Listed below are 10 single layers that contain sulfur. Their energy above the bulk and mean nearest-neighbour distance were calculated in UPET with PET-OMat-S+D3(BJ).

```
crystal,energy above the bulk (J/m²),mean nearest-neighbour distance (Å)
GaS,0.292,2.35
Ga4TeSe2S,0.294,2.46
Sn2SeS3,0.326,2.60
HfSn2SeS5,0.330,2.57
Sb4Te3S3,0.398,2.78
ZrHfS4,0.411,2.55
ZrS2,0.413,2.58
Hf3TiS8,0.419,2.49
Pd3P2S8,0.480,2.11
Mo3TeSe4S,0.546,2.51
```

Between mean nearest-neighbour distance and energy above the bulk there is no clear trend in these data.